Mean nearest-neighbour distance and density of crystals of space group Pmmm

We calculated the mean nearest-neighbour distance and density of 10 crystals of space group Pmmm at the SevenNet-l3i5 level with SevenNet. The values are listed in the table below. We note that the mean atomic mass follows from the composition and was not computed.

```
crystal,mean nearest-neighbour distance (Å),mean atomic mass (u),density (g/cm³)
TiTaAl2,2.82,70.7,7.11
TiNbGa2,2.76,70.1,7.22
Sc2ZrAs2S2,2.64,56.4,4.34
TaW3Si8,2.63,79.8,9.50
Zn4Cu2AuRh,2.62,86.1,10.10
TiAlCoIr,2.58,81.5,10.02
In2Pt10TeC,2.53,165.7,16.43
Fe4CoNiPt2,2.49,91.4,11.84
CdCoO2,2.27,50.8,7.02
ZrSiGe2O8,1.90,32.7,5.24
```

No clear relation between the density and the mean nearest-neighbour distance is apparent in this table. The mean nearest-neighbour distance ranges from 1.90 Å for ZrSiGe2O8 to 2.82 Å for TiTaAl2. These results do not establish that every crystal considered can be produced, and a number of them remain purely hypothetical.